## Calculated transverse speeds of sound of crystals that contain hafnium

Here we list 18 crystals that contain hafnium together with their transverse speeds of sound. The values are results of SevenNet-l3i5 calculations that we run in SevenNet. The column for mean atomic mass comes from the formula alone.

| crystal | structure | mean atomic mass (u) | transverse speed of sound (km/s) |
|---|---|---|---|
| Hf2Ag | Cmmm | 155.0 | 1.3 |
| ZrHfN | Cmmm | 94.6 | 2.4 |
| Hf6Co3NiSi6 | Cm | 92.2 | 2.6 |
| HfVNi2 | P4/mmm | 86.7 | 1.6 |
| Hf2Co4SiGe3 | Amm2 | 83.9 | 2.0 |
| HfSnPb4Sb2O13 | Cm | 75.1 | 2.8 |
| HfTiPb2O6 | Fm-3m | 73.7 | 2.5 |
| La2Hf2O7 | Cmc2_1 | 67.9 | 2.7 |
| LaYHf2O7 | Imma | 63.3 | 3.4 |
| ZrHf4SnO12 | I222 | 62.0 | 1.7 |
| HfSiC2 | P3m1 | 57.6 | 2.7 |
| HfSiC2 | P6_3mc | 57.6 | 2.8 |
| Hf2GeSnO8 | P2 | 56.4 | 3.0 |
| Hf2TiRuO8 | P2 | 52.8 | 2.8 |
| Y2ZrHfO7 | Imma | 50.9 | 3.7 |
| HfSiSn2O8 | Immm | 47.7 | 3.6 |
| HfGe2SnO8 | P2 | 47.5 | 3.5 |
| CaSc2HfO6 | R3 | 40.4 | 3.6 |

The transverse speed of sound ranges from 1.3 km/s for Hf2Ag to 3.7 km/s for Y2ZrHfO7. In most cases, a higher mean atomic mass goes together with a lower transverse speed of sound. Compare Hf6Co3NiSi6 with ZrHf4SnO12: Hf6Co3NiSi6 has the higher mean atomic mass, 92.2 u against 62.0 u, while its transverse speed of sound of 2.6 km/s is higher than the 1.7 km/s of ZrHf4SnO12. The 11 crystals that contain oxygen have a mean transverse speed of sound of 3.0 km/s, the others one of 2.2 km/s.